### Crystals of space group Pmmn that contain oxygen: formation energy and maximum atomic spin moment

The following 15 crystals of space group Pmmn that contain oxygen were calculated with PBE+U in VASP 6.6.1, and the table reports their formation energy and maximum atomic spin moment. Unlike the other columns, the mean atomic mass is obtained from the formula rather than from the calculations.

| crystal | mean atomic mass (u) | formation energy (eV/atom) | max. spin moment of an atom (μB) |
|---|---|---|---|
| MnHg2O3 | 84 | -1.02 | 4.52 |
| MnAu2O3 | 83 | -0.77 | 4.62 |
| Rb4NaFeO4 | 48 | -1.44 | 4.17 |
| BaVCrO4 | 43 | -2.68 | 2.92 |
| SrNi2O3 | 42 | -1.64 | 1.77 |
| BaSrNi4O8 | 42 | -1.60 | 1.29 |
| Na4VTlO4 | 41 | -1.67 | 1.85 |
| BaMn3O7 | 38 | -1.88 | 3.02 |
| V2CdO5 | 37 | -2.21 | 1.04 |
| CaVNiO4 | 31 | -2.41 | 1.75 |
| CaCrFeO4 | 30 | -2.45 | 4.25 |
| NaCrCoO4 | 28 | -1.80 | 2.11 |
| CaTi2Mn2O9 | 28 | -2.74 | 3.03 |
| Na3V4O8 | 27 | -2.37 | 1.84 |
| Na2LiCr4O8 | 26 | -2.23 | 2.85 |

- Of all entries, MnAu2O3 shows the highest formation energy (-0.77 eV/atom). At the other end stands CaTi2Mn2O9, with -2.74 eV/atom.
- There is a general tendency for the formation energy to increase along with the mean atomic mass, with some departures from it.
- A case that does not fit is the comparison of BaVCrO4 (mean atomic mass 43 u, formation energy -2.68 eV/atom) with NaCrCoO4 (mean atomic mass 28 u, formation energy -1.80 eV/atom), where the higher mean atomic mass is accompanied by a lower formation energy.
- A mean formation energy of -2.53 eV/atom is found for the 3 crystals that contain calcium, against -1.78 eV/atom for all other entries.